Listed below are 8 crystals of space group Pbcn with their band gap, mean nearest-neighbour distance and lattice parameter b, as calculated with PBE in CP2K 2026.2. As is usual with PBE, the calculated band gaps were expected to be smaller than measured values.

```
crystal	band gap (eV)	mean nearest-neighbour distance (Å)	b (Å)
ZrSe2	0.3	2.6447	7.761
ZrS2	0.7	2.5210	7.344
Nb2C	0.0	2.1780	6.252
W2C	0.0	2.1053	6.084
Mo2C	0.0	2.1007	6.063
ZrO2	3.7	2.0888	5.880
HfO2	4.8	2.0354	5.739
TiO2	2.5	1.8745	5.575
```

ZrSe2 showed the largest mean nearest-neighbour distance in the table (2.6447 Å), while the smallest mean nearest-neighbour distance, 1.8745 Å, was found for TiO2. Sorting by lattice parameter b and sorting by mean nearest-neighbour distance gave identical orders for all crystals in the table. The mean nearest-neighbour distance increased at every step along ZrO2 2.0888 Å, ZrS2 2.5210 Å, ZrSe2 2.6447 Å, in which only one element changed, moving down its group.